### Data on outward shift of the neighbours and maximum shift of a host atom for rhodium vacancies

Calculations with PBEsol in VASP 6.6.1 gave the outward shift of the neighbours and maximum shift of a host atom shown here for 19 rhodium vacancies.

| crystal | crystal structure | defect | mean outward shift of neighbours (Å) | max. shift of a host atom (Å) |
|---|---|---|---|---|
| ZnCdRh4O8 | F-43m | Rh vacancy, cell of 27 atoms | 0.202 | 0.3 |
| MnRh2O4 | spinel | Rh vacancy, cell of 27 atoms | 0.193 | 0.2 |
| CoRh2O4 | spinel | Rh vacancy, cell of 27 atoms | 0.170 | 0.2 |
| RhF3 | R-3c | Rh vacancy, cell of 31 atoms | 0.084 | 0.1 |
| LiAl2Rh | I4/mmm | Rh vacancy, +2% biaxial strain in the (001) plane, cell of 31 atoms | 0.046 | 0.1 |
| PtRh5B6 | R32 | Rh vacancy (site 1 of 2), cell of 23 atoms | 0.044 | 0.1 |
| CaRh2 | cubic Laves | Rh vacancy, cell of 23 atoms | 0.040 | 0.1 |
| Rh2P | antifluorite | Rh vacancy, cell of 23 atoms | 0.021 | 0.1 |
| YRh2 | cubic Laves | Rh vacancy, cell of 23 atoms | -0.004 | 0.0 |
| TiRh3 | Cu3Au type | Rh vacancy, cell of 31 atoms | -0.017 | 0.0 |
| RhIr3 | I4/mmm | Rh vacancy, cell of 31 atoms | -0.019 | 0.0 |
| Al4NiRhRu2 | Pmm2 | Rh vacancy, cell of 31 atoms | -0.024 | 0.1 |
| PtRh | R-3m | Rh vacancy, cell of 31 atoms | -0.024 | 0.1 |
| CuRh2Se4 | spinel | Rh vacancy, cell of 27 atoms | -0.042 | 0.2 |
| Al3NiPtRh | P4mm | Rh vacancy, cell of 23 atoms | -0.063 | 0.1 |
| Rh2Bi | antifluorite | Rh vacancy, cell of 23 atoms | -0.090 | 0.1 |
| LaRhSi3 | I4mm | Rh vacancy, cell of 24 atoms | -0.090 | 0.2 |
| Al5Rh4Ir | P4/m | Rh vacancy, cell of 29 atoms | -0.105 | 0.1 |
| NdRh2Si2 | I4/mmm | Rh vacancy, cell of 24 atoms | -0.180 | 0.2 |

Between outward shift of the neighbours and maximum shift of a host atom there is no evident correlation here. Across the table, the outward shift of the neighbours ranges from -0.180 Å for the Rh vacancy in NdRh2Si2 to 0.202 Å for the Rh vacancy in ZnCdRh4O8.